Calculated basal-plane lattice thermal conductivity at 300 K, elastic constant C44 and shear modulus of crystals that contain calcium

Calculated basal-plane lattice thermal conductivity at 300 K, elastic constant C44 and shear modulus for 9 crystals that contain calcium. Method: PET-OMAD-S. Code: UPET.

```
crystal,structure,basal-plane lattice thermal conductivity at 300 K (W/(m K)),C44 (GPa),shear modulus (GPa)
Ca2AsBr,R-3m,1.74,17.4,20.10
Ca2MgTe3,P-3m1,4.08,31.9,27.02
CaCdC2O6,R-3,3.37,34.7,32.70
Ca2MgSe3,P-3m1,6.13,38.3,33.55
CaCd2P2,P-3m1,3.27,31.4,34.78
CaZn2As2,P-3m1,4.51,26.9,35.38
CaZn2P2,P-3m1,6.25,37.0,44.42
CaTa2O6,P-31m,5.11,43.5,51.80
Sr2CaO3,P-3m1,5.77,64.5,60.31
```

Most crystals here follow one pattern. The higher the basal-plane lattice thermal conductivity at 300 K, the higher the elastic constant C44. A few break it. CaZn2As2 and CaCdC2O6 go against this. Basal-plane lattice thermal conductivity at 300 K: 4.51 W/(m K) for CaZn2As2, 3.37 W/(m K) for CaCdC2O6. Elastic constant C44: 26.9 GPa for CaZn2As2, 34.7 GPa for CaCdC2O6. So CaZn2As2 has the higher basal-plane lattice thermal conductivity at 300 K but the lower elastic constant C44. Split the table. The 3 crystals that contain oxygen have a mean elastic constant C44 of 47.6 GPa. The remaining ones have 30.5 GPa. The elastic constant C44 of Sr2CaO3 is the highest here, 64.5 GPa. That of Ca2AsBr is the lowest, 17.4 GPa.